## Computed elastic constant C12, basal-plane Drude plasma energy and basal-plane product of resistivity and mean free path for crystals of space group R-3m that contain niobium

Using PBEsol in VASP, elastic constant C12, basal-plane Drude plasma energy and basal-plane product of resistivity and mean free path were calculated for 9 crystals of space group R-3m that contain niobium, and the table gives the results.

<table>
<tr><th>crystal</th><th>C12 (GPa)</th><th>basal-plane Drude plasma energy (eV)</th><th>basal-plane product of resistivity and mean free path (×10⁻¹⁶ Ω m²)</th></tr>
<tr><td>HfNbB2</td><td>121</td><td>6.1</td><td>9.46</td></tr>
<tr><td>TaNbC2</td><td>166</td><td>7.5</td><td>7.40</td></tr>
<tr><td>ZrNbSi2</td><td>79</td><td>3.9</td><td>13.21</td></tr>
<tr><td>Nb2W3</td><td>189</td><td>7.0</td><td>8.43</td></tr>
<tr><td>ScNbC2</td><td>119</td><td>3.4</td><td>26.28</td></tr>
<tr><td>NbAlC2</td><td>132</td><td>5.0</td><td>14.95</td></tr>
<tr><td>Ta2Nb3</td><td>160</td><td>7.5</td><td>5.24</td></tr>
<tr><td>HfNbSi2</td><td>83</td><td>4.4</td><td>11.91</td></tr>
<tr><td>Nb2AlN</td><td>117</td><td>3.9</td><td>10.92</td></tr>
</table>

As a rule, a higher elastic constant C12 goes with a higher basal-plane Drude plasma energy in this table. Against the trend, the basal-plane Drude plasma energy of ScNbC2 (3.4 eV) is lower than that of HfNbSi2 (4.4 eV), even though the elastic constant C12 of ScNbC2 is higher, 119 GPa against 83 GPa. HfNbB2 and ScNbC2 have nearly the same elastic constant C12, 121 GPa and 119 GPa, yet clearly different values of basal-plane Drude plasma energy: 6.1 eV and 3.4 eV.